**Calculated mean nearest-neighbour distance and bulk modulus for a set of crystals that contain magnesium**

The table below collects the mean nearest-neighbour distance and bulk modulus of 17 crystals that contain magnesium, all of which were calculated at the AM05 level with SIESTA.

\begin{tabular}{lrr}
\hline
crystal & mean nearest-neighbour distance (Å) & bulk modulus (GPa) \\
\hline
SrMg (CsCl type) & 3.578 & 21.3 \\
BaMg2Bi2 (P-3m1) & 3.087 & 35.5 \\
NaMgSb (P4/nmm) & 3.007 & 27.8 \\
Mg2Pb (antifluorite) & 2.978 & 41.2 \\
Mg2Sn (antifluorite) & 2.932 & 44.3 \\
MgHg2Te3 (P3m1) & 2.841 & 37.6 \\
MgCd2Te3 (P6\_3mc) & 2.828 & 35.5 \\
Mg2Si (antifluorite) & 2.753 & 58.1 \\
MgCd2Se3 (P6\_3mc) & 2.634 & 47.7 \\
Mg3ZnSe4 (P-43m) & 2.517 & 51.0 \\
MgZnSe2 (P6\_3mc) & 2.507 & 50.5 \\
SrMg2N2 (P4mm) & 2.167 & 75.5 \\
MgIn2O4 (spinel) & 2.098 & 130.4 \\
MgZnIn4O8 (F-43m) & 2.087 & 137.2 \\
MgCdO2 (P3m1) & 2.045 & 104.9 \\
Mg2ZnCdO4 (Pm) & 2.007 & 119.2 \\
MgGeN2 (R3m) & 1.892 & 126.6 \\
\hline
\end{tabular}

Taken together, the entries show the mean nearest-neighbour distance falling as the bulk modulus grows in most cases, so that a higher bulk modulus mostly goes with a smaller mean nearest-neighbour distance. One pair that goes against it is Mg2Pb and MgCd2Te3. Although Mg2Pb has the higher bulk modulus, 41.2 GPa compared with 35.5 GPa, its mean nearest-neighbour distance of 2.978 Å is larger than the 2.828 Å of MgCd2Te3. A similar exception appears for Mg2Si and MgZnSe2. Here Mg2Si shows the higher bulk modulus (58.1 GPa versus 50.5 GPa), and yet the mean nearest-neighbour distance of Mg2Si, 2.753 Å, is larger than the 2.507 Å obtained for MgZnSe2.